## Calculated change in volume per atom and gap between filled and empty levels of point defects in crystals that contain zirconium

For 14 point defects in crystals that contain zirconium, the table gives the change in volume per atom and gap between filled and empty levels as calculated with PBEsol. The calculations were run in VASP.

| crystal | crystal structure | defect | change in volume (%) | gap between filled and empty levels (eV) |
|---|---|---|---|---|
| ZrHfO4 | Pc | F-doped, cell of 24 atoms | 0.69 | 0.000 |
| NaLaZr2O6 | Imm2 | N-doped, cell of 30 atoms | 0.73 | 0.525 |
| Ba2ZrTiO6 | Fm-3m | Sr-doped, cell of 40 atoms | −0.55 | 2.369 |
| SrZrO3 | Pnma | Pb-doped, cell of 40 atoms | 0.20 | 3.435 |
| ZrO2 | P2_1/c | Nb-doped, cell of 24 atoms | −0.77 | 0.057 |
| ZrPtSi | half-Heusler | Ge-doped, cell of 24 atoms | 0.38 | 1.369 |
| ZrSiC2 | R3m | Hf-doped, cell of 28 atoms | −0.22 | 1.110 |
| Ba3Zr2O7 | I4/mmm | Cl-doped, cell of 24 atoms | 4.98 | 0.000 |
| ZrHfSi2O8 | I-4m2 | Ge-doped, cell of 36 atoms | 1.26 | 4.746 |
| ZrHfTi2O8 | Imm2 | 16.7% Al | −0.68 | 0.000 |
| Zr2HfSiO8 | I-4 | Ga-doped, cell of 48 atoms | 0.84 | 0.000 |
| BaZrO3 | cubic perovskite | Al-doped, cell of 40 atoms | −2.09 | 0.000 |
| ZrHf3O8 | Pmm2 | Sc-doped, cell of 24 atoms | 0.08 | 0.000 |
| Zr3HfO8 | Amm2 | 6.25% N | 0.71 | 0.189 |

For these crystals, the gap between filled and empty levels does not follow the change in volume per atom in any clear way.